# Calculated densities of crystals of space group P2/m

For this exercise we took 10 crystals of space group P2/m and calculated their densities with LDA, using SIESTA. The results are in the table. The mean atomic mass depended only on the formula, so it was not part of the calculated results.

\begin{tabular}{lrr}
\hline
crystal & mean atomic mass (u) & density (g/cm³) \\
\hline
W3Mo & 161.9 & 17.458 \\
Au3PtSn4 & 157.6 & 12.153 \\
HfNb7N8 & 58.8 & 9.290 \\
TaMoSe4 & 98.8 & 8.218 \\
ZrHfSe4 & 97.6 & 6.888 \\
TiSnSe4 & 80.4 & 5.800 \\
ScAl2InN4 & 33.7 & 5.652 \\
ZrHfS4 & 66.3 & 5.305 \\
RbY2AgF8 & 43.6 & 4.917 \\
Nb2O5 & 38.0 & 4.655 \\
\hline
\end{tabular}

The density and the mean atomic mass tended to move together. Crystals whose density was higher mostly had a mean atomic mass that was higher. The trend did not hold for every pair. HfNb7N8 had the higher density (9.290 g/cm³ against 6.888 g/cm³), yet its mean atomic mass (58.8 u) was lower than that of ZrHfSe4 (97.6 u). ZrHfSe4 turned out less dense than HfNb7N8 even though its atoms were heavier. This was because the volume per atom of ZrHfSe4 was 23.5 Å³, compared with 10.5 Å³ for HfNb7N8. Since density equals mean atomic mass over volume per atom, the larger volume outweighed the higher mass. A second case that broke the pattern involved ScAl2InN4 and RbY2AgF8. For ScAl2InN4 we obtained a density of 5.652 g/cm³ and a mean atomic mass of 33.7 u, and for RbY2AgF8 a density of 4.917 g/cm³ and a mean atomic mass of 43.6 u. So ScAl2InN4 had the higher density, but its mean atomic mass was lower. Although the atoms of RbY2AgF8 were heavier, it was the less dense of the two. The reason was that they took up more room: 14.7 Å³ per atom against 9.9 Å³ for ScAl2InN4. Density is the mean atomic mass divided by the volume per atom, so the larger volume more than made up for the extra mass. Of all the crystals, W3Mo had the highest density (17.458 g/cm³), while Nb2O5 had the lowest (4.655 g/cm³). Keep in mind that LDA usually underestimates volumes a little, which makes the densities slightly too high.